## Crystals of space group P4/mmm that contain rhodium: elastic constant C12 and formation energy

The table below lists the calculated elastic constant C12 and formation energy of 11 crystals of space group P4/mmm that contain rhodium, obtained with SevenNet-0 in SevenNet.

```
crystal   C12 (GPa)  formation energy (eV/atom)
TaCu2Rh      154.77                     -0.0832
Fe2CoRhN     104.66                     -0.0231
TaRhRu2      233.88                     -0.3343
Al2CoRh      160.54                     -0.8634
TaRhIr2      270.93                     -0.6832
Fe2Rh2N      226.81                     -0.0427
Al2RhRu      158.39                     -0.9302
TaCo2Rh      203.81                     -0.3165
Al4Ni3Rh     156.41                     -0.7794
Al2NiRh      171.75                     -0.8778
Al2RhIr      202.20                     -1.0199
```

The formation energy ranges from -1.0199 eV/atom for Al2RhIr up to -0.0231 eV/atom for Fe2CoRhN. Comparing formation energy with elastic constant C12 row by row, no consistent pattern appears. Averaged over the 5 crystals that contain aluminium, the formation energy comes to -0.8941 eV/atom, compared with -0.2472 eV/atom for the rest.